**Calculated densities of states near the Fermi level of crystals that contain tungsten**

The following table contains the densities of states near the Fermi level of 8 crystals that contain tungsten. None of the values are measured. They were obtained from calculations with WC in Quantum ESPRESSO 7.5. All structures had first been relaxed using PBE, and these calculations start from the relaxed geometries. While the other quantities were calculated, the mean atomic mass is obtained simply from the formula.

```json
[
  {"crystal": "WSi3C4", "structure": "P3m1", "mean atomic mass (u)": 39.52, "DOS within 0.2 eV of the Fermi level (states/eV per atom)": 0.23},
  {"crystal": "VWSi4", "structure": "C2/m", "mean atomic mass (u)": 57.85, "DOS within 0.2 eV of the Fermi level (states/eV per atom)": 0.33},
  {"crystal": "ZrWSi4", "structure": "C2/m", "mean atomic mass (u)": 64.57, "DOS within 0.2 eV of the Fermi level (states/eV per atom)": 0.31},
  {"crystal": "ZrWN2", "structure": "P4/mmm", "mean atomic mass (u)": 75.77, "DOS within 0.2 eV of the Fermi level (states/eV per atom)": 0.53},
  {"crystal": "RuWN2", "structure": "P4/mmm", "mean atomic mass (u)": 78.23, "DOS within 0.2 eV of the Fermi level (states/eV per atom)": 0.77},
  {"crystal": "WN", "structure": "WC type", "mean atomic mass (u)": 98.92, "DOS within 0.2 eV of the Fermi level (states/eV per atom)": 0.52},
  {"crystal": "Nb2W3", "structure": "Fmmm", "mean atomic mass (u)": 147.47, "DOS within 0.2 eV of the Fermi level (states/eV per atom)": 0.54},
  {"crystal": "W3Mo2", "structure": "Fmmm", "mean atomic mass (u)": 148.68, "DOS within 0.2 eV of the Fermi level (states/eV per atom)": 0.54}
]
```

A higher density of states near the Fermi level usually goes together with a higher mean atomic mass in this table. The comparison of RuWN2 with Nb2W3 runs against this pattern. Although RuWN2 has a higher density of states near the Fermi level (0.77 states/eV per atom versus 0.54 states/eV per atom), its mean atomic mass of 78.23 u is lower than that of Nb2W3 (147.47 u). A similar density of states near the Fermi level does not guarantee a similar mean atomic mass. For ZrWN2 the two values are 0.53 states/eV per atom and 75.77 u, and for W3Mo2 they are 0.54 states/eV per atom and 148.68 u.